The band gaps shown for the following 7 crystals of space group Amm2 were obtained by calculation, with PBE as the method and GPAW with local orbitals as the code. Unlike the other columns, the mean atomic mass is taken from the formula, not calculated.

| crystal | band gap (eV) | mean atomic mass (u) |
|---|---|---|
| MgCdHg2Te3S | 0.00 | 119.09 |
| ZrSnPb2O6 | 1.93 | 72.03 |
| ZrTiPb2O6 | 2.73 | 64.95 |
| MnCu7As4 | 0.00 | 66.62 |
| ZrTiSn2O6 | 2.00 | 47.25 |
| ZrTiGe2O6 | 2.46 | 38.03 |
| W2SiGe3 | 0.00 | 102.28 |

Along ZrTiGe2O6 2.46 eV, ZrTiSn2O6 2.00 eV, ZrTiPb2O6 2.73 eV, the band gap follows no single direction as the element moves down its group. Crystals with a higher mean atomic mass tend to have a smaller band gap. One exception is ZrSnPb2O6. Its mean atomic mass of 72.03 u is higher than the 66.62 u of MnCu7As4, but its band gap, 1.93 eV, is larger than that of MnCu7As4, 0.00 eV.